### Table of maximum atomic spin moment and maximum gap near the Fermi level for point defects in crystals that contain germanium

All values in the following table come from HSE06@PBE calculations in GPAW 26.7.0 and give the maximum atomic spin moment and maximum gap near the Fermi level of 13 point defects in crystals that contain germanium. The crystal structures used here had been relaxed beforehand with PBE.

```json
[
  {"crystal": "Si2GeO6", "crystal structure": "C2", "defect": "Ge vacancy, cell of 35 atoms", "max. spin moment of an atom (μB)": 0.51, "max. gap near the Fermi level (eV)": 3.09},
  {"crystal": "HfGeO4", "crystal structure": "I4_1/a", "defect": "Ge vacancy, cell of 23 atoms", "max. spin moment of an atom (μB)": 0.43, "max. gap near the Fermi level (eV)": 3.42},
  {"crystal": "GeSnO4", "crystal structure": "Cmmm", "defect": "N-doped, cell of 24 atoms", "max. spin moment of an atom (μB)": 0.29, "max. gap near the Fermi level (eV)": 2.39},
  {"crystal": "MgGe2O5", "crystal structure": "Pc", "defect": "N-doped, cell of 32 atoms", "max. spin moment of an atom (μB)": 0.29, "max. gap near the Fermi level (eV)": 2.79},
  {"crystal": "Si3GeO8", "crystal structure": "P-4", "defect": "Ga-doped, cell of 24 atoms", "max. spin moment of an atom (μB)": 0.26, "max. gap near the Fermi level (eV)": 4.48},
  {"crystal": "LaYGeO5", "crystal structure": "Pc", "defect": "As-doped, cell of 32 atoms", "max. spin moment of an atom (μB)": 0.26, "max. gap near the Fermi level (eV)": 1.90},
  {"crystal": "Ge3N4", "crystal structure": "I-43d", "defect": "C-doped, cell of 28 atoms", "max. spin moment of an atom (μB)": 0.24, "max. gap near the Fermi level (eV)": 2.17},
  {"crystal": "Si2GeN4", "crystal structure": "I-42d", "defect": "O-doped, cell of 28 atoms", "max. spin moment of an atom (μB)": 0.22, "max. gap near the Fermi level (eV)": 1.67},
  {"crystal": "MgZnGeO4", "crystal structure": "C2/m", "defect": "6.25% N", "max. spin moment of an atom (μB)": 0.20, "max. gap near the Fermi level (eV)": 1.98},
  {"crystal": "GeO2", "crystal structure": "P4_12_12", "defect": "B-doped, cell of 24 atoms", "max. spin moment of an atom (μB)": 0.18, "max. gap near the Fermi level (eV)": 3.49},
  {"crystal": "Si3Ge3N8", "crystal structure": "P31c", "defect": "Sb-doped, cell of 28 atoms", "max. spin moment of an atom (μB)": 0.17, "max. gap near the Fermi level (eV)": 1.77},
  {"crystal": "SiGeS4", "crystal structure": "I-4", "defect": "Bi-doped, cell of 30 atoms", "max. spin moment of an atom (μB)": 0.12, "max. gap near the Fermi level (eV)": 1.63},
  {"crystal": "Ge2Se3S", "crystal structure": "C2", "defect": "Br-doped, +2% biaxial strain in the (100) plane, cell of 36 atoms", "max. spin moment of an atom (μB)": 0.08, "max. gap near the Fermi level (eV)": 1.31}
]
```

Of all the crystals in the table, the Ge vacancy in Si2GeO6 has the largest maximum atomic spin moment at 0.51 μB, while Br-doped Ge2Se3S has the smallest at 0.08 μB. Crystals with a larger maximum atomic spin moment mostly have a larger maximum gap near the Fermi level as well, although the trend is not strict.

As-doped LaYGeO5 and B-doped GeO2 break the pattern: As-doped LaYGeO5 has the larger maximum atomic spin moment of the two (0.26 μB versus 0.18 μB), and still its maximum gap near the Fermi level (1.90 eV) is smaller than that of B-doped GeO2 (3.49 eV). A further exception is found in the Ge vacancy in Si2GeO6 and Ga-doped Si3GeO8, where the Ge vacancy in Si2GeO6 has the larger maximum atomic spin moment of the two (0.51 μB versus 0.26 μB) while its maximum gap near the Fermi level (3.09 eV) is smaller than that of Ga-doped Si3GeO8 (4.48 eV). The 8 crystals that contain oxygen have a mean maximum atomic spin moment of 0.30 μB, while the others average 0.17 μB.